The outward shift of the neighbours, defect formation energy and maximum shift of a host atom of boron vacancies

The table below lists the calculated outward shift of the neighbours, defect formation energy and maximum shift of a host atom of 6 boron vacancies, obtained with r2SCAN+rVV10 in the unnamed plane-wave code.

| crystal | crystal structure | defect | mean outward shift of neighbours (Å) | defect formation energy (eV) | max. shift of a host atom (Å) |
|---|---|---|---|---|---|
| BN | R3m | B vacancy, cell of 49 atoms | 0.07 | 7.623 | 0.069 |
| Mg3BN3 | P4/mmm | B vacancy, cell of 55 atoms | 0.28 | 5.314 | 0.283 |
| BP | P6_3/mmc | B vacancy, cell of 47 atoms | -0.06 | 4.200 | 0.063 |
| B6PN5 | P31m | B vacancy (next to 3 N), cell of 35 atoms | 0.32 | 3.937 | 0.454 |
| LaIr3B2 | P6/mmm | B vacancy, cell of 35 atoms | 0.08 | 0.897 | 0.141 |
| Mg6Zn2BN | P4/mmm | B vacancy, cell of 39 atoms | -0.03 | -1.861 | 0.137 |

Looking down the table, the crystals with a larger maximum shift of a host atom mostly show a larger outward shift of the neighbours as well. Not every crystal follows this pattern. Compare the B vacancy in Mg6Zn2BN and the B vacancy in BN, whose maximum shift of a host atom values are 0.137 Å and 0.069 Å, respectively. Although the maximum shift of a host atom of the B vacancy in Mg6Zn2BN is larger, its outward shift of the neighbours (-0.03 Å) is smaller than that of the B vacancy in BN (0.07 Å).

Here the defects carry no charge, and their energies assume that atoms are exchanged with the pure elements.